**Results for crystals of space group P4mm that contain molybdenum: c-axis phonon-limited resistivity at 300 K, lattice parameter a and basal-plane product of resistivity and mean free path**

Listed below are 9 crystals of space group P4mm that contain molybdenum together with their c-axis phonon-limited resistivity at 300 K, lattice parameter a and basal-plane product of resistivity and mean free path. Each value is the result of a PBEsol calculation performed in the unnamed code.

| crystal | c-axis phonon-limited resistivity at 300 K (μΩ cm) | a (Å) | basal-plane product of resistivity and mean free path (×10⁻¹⁶ Ω m²) |
|---|---|---|---|
| WMoSi2Ge2 | 13.43 | 3.2491 | 55.697 |
| TiTaAlMo | 31.10 | 3.2489 | 22.336 |
| WMoSi3Ge | 11.11 | 3.2216 | 56.140 |
| Mo2Si3Ge | 13.22 | 3.2165 | 61.647 |
| TiAlWMo | 53.17 | 3.2033 | 13.746 |
| TaW2Mo | 3.92 | 3.1711 | 8.633 |
| TiTaMo2 | 18.68 | 3.1414 | 5.691 |
| PtRhMo2 | 21.49 | 2.7157 | 7.301 |
| CoCu2Mo | 31.44 | 2.6470 | 7.901 |

Crystals with a larger basal-plane product of resistivity and mean free path tend to have a larger lattice parameter a as well, although the relation is not strict. The tendency does not hold for Mo2Si3Ge and WMoSi2Ge2: with 61.647 ×10⁻¹⁶ Ω m² the basal-plane product of resistivity and mean free path of Mo2Si3Ge is larger than the 55.697 ×10⁻¹⁶ Ω m² of WMoSi2Ge2, while the lattice parameter a of Mo2Si3Ge, 3.2165 Å, is smaller than that of WMoSi2Ge2, 3.2491 Å. Another exception is found for CoCu2Mo and TiTaMo2. Although CoCu2Mo has the larger basal-plane product of resistivity and mean free path, at 7.901 ×10⁻¹⁶ Ω m² against 5.691 ×10⁻¹⁶ Ω m², its lattice parameter a of 2.6470 Å is smaller than the 3.1414 Å obtained for TiTaMo2. At the two ends of the range in lattice parameter a are CoCu2Mo, with 2.6470 Å, and WMoSi2Ge2, with 3.2491 Å.

These results do not demonstrate that all of the crystals can be made, and some exist only as hypothetical structures.